# Mean nearest-neighbour distance and maximum atomic spin moment: calculated values for films that contain cobalt

The table lists the mean nearest-neighbour distance and maximum atomic spin moment of 14 films that contain cobalt, calculated with PBEsol in VASP.

| crystal | crystal structure | film | mean nearest-neighbour distance (Å) | max. spin moment of an atom (μB) |
|---|---|---|---|---|
| Co2Rh3(0001) | – | 11 Å, Co at the surface | 2.53 | 1.91 |
| CoRu(11-20) | R-3m | 5.2 Å | 2.44 | 1.52 |
| CoS2(001) | Pa-3 | 5.4 Å | 2.17 | 0.80 |
| Co2Pd3(111) | – | 11 Å, Co at the surface | 2.57 | 2.03 |
| LiCoPO4(100) | I-4 | 4.8 Å | 1.64 | 2.53 |
| FeCo4(110) | I4/mmm | 3.5 Å | 2.34 | 2.85 |
| TiMnCo2(110) | – | 8 Å, Mn at the surface | 2.41 | 3.45 |
| Co6Ir(100) | C2/m | 8.2 Å | 2.40 | 1.75 |
| AlCo(11-20) | WC type | 8.1 Å | 2.37 | 1.05 |
| Al2CoCu3(11-20) | R-3m | 5.8 Å | 2.33 | 1.24 |
| CoPt(110) | P4/mmm | 11.3 Å | 2.56 | 1.96 |
| Li2FeCoO4(010) | C2/m | 5.6 Å | 1.90 | 3.64 |
| HfAlCo2(110) | – | 9 Å, Al at the surface | 2.52 | 0.60 |
| Fe2CoPd(110) | P4/mmm | 7.6 Å | 2.42 | 2.95 |

No crystal in the table exceeds the mean nearest-neighbour distance of Co2Pd3(111), which is 2.57 Å, and none falls below that of LiCoPO4(100), which is 1.64 Å. Here the maximum atomic spin moment and the mean nearest-neighbour distance do not vary together in any recognizable way.